Crystals that contain iridium, calculated transverse speed of sound, Young's modulus and Poisson's ratio

Below are the calculated transverse speed of sound, Young's modulus and Poisson's ratio of 9 crystals that contain iridium. All values were obtained with r2SCAN in VASP 6.6.1.

| crystal | structure | transverse speed of sound (km/s) | Young's modulus (GPa) | Poisson's ratio |
|---|---|---|---|---|
| Co3IrSi4 | R3 | 3.5 | 285 | 0.310 |
| HfTaIr6 | Fm-3m | 3.1 | 499 | 0.247 |
| TaIr5 | C2/m | 3.1 | 507 | 0.259 |
| NiIr | P4/mmm | 2.9 | 366 | 0.296 |
| AlNiCuIr | Pmmm | 2.8 | 233 | 0.324 |
| ZrMnIrGe | F-43m | 2.7 | 228 | 0.321 |
| ScIr3 | Cu3Au type | 2.7 | 321 | 0.298 |
| IrSi | P2_13 | 2.6 | 255 | 0.343 |
| IrSi2 | fluorite | 1.7 | 74 | 0.438 |

Crystals with a higher transverse speed of sound tend to have a lower Poisson's ratio. The tendency does not hold for Co3IrSi4 and NiIr. Although Co3IrSi4 has the higher transverse speed of sound, 3.5 km/s compared with 2.9 km/s, its Poisson's ratio of 0.310 is higher than the 0.296 of NiIr.